### Data memo: lattice parameter c and minimum optical phonon frequency of crystals of space group Cmc2_1 that contain nitrogen

Calculations with PBEsol in VASP gave the lattice parameter c and minimum optical phonon frequency shown below for 12 crystals of space group Cmc2_1 that contain nitrogen.

| crystal | c (Å) | min. optical phonon at Γ (cm⁻¹) |
|---|---|---|
| AlIn2N3 | 5.45 | 100.9 |
| Al3PN2 | 5.33 | 166.0 |
| Ge2N2O | 5.13 | 136.5 |
| AlGa2N3 | 5.13 | 151.5 |
| LiGe2N3 | 5.05 | 158.5 |
| B3P2N | 4.91 | 201.2 |
| NaSi2N3 | 4.88 | 196.2 |
| Si2N2O | 4.87 | 175.4 |
| LiSi2N3 | 4.78 | 252.3 |
| Li2PNO2 | 4.70 | 195.3 |
| Sc2AlN3 | 4.45 | 214.6 |
| AlB2N3 | 4.38 | 314.9 |

The lattice parameter c and the minimum optical phonon frequency tend to move in opposite directions. Where the lattice parameter c is larger, the minimum optical phonon frequency is mostly lower. Compare B3P2N and Si2N2O. The lattice parameter c is 4.91 Å for B3P2N and 4.87 Å for Si2N2O, and the minimum optical phonon frequency is 201.2 cm⁻¹ for B3P2N and 175.4 cm⁻¹ for Si2N2O. The crystal with the larger lattice parameter c thus has the higher minimum optical phonon frequency, against the tendency. Of all entries, AlB2N3 has the highest minimum optical phonon frequency (314.9 cm⁻¹). The lowest belongs to AlIn2N3 (100.9 cm⁻¹).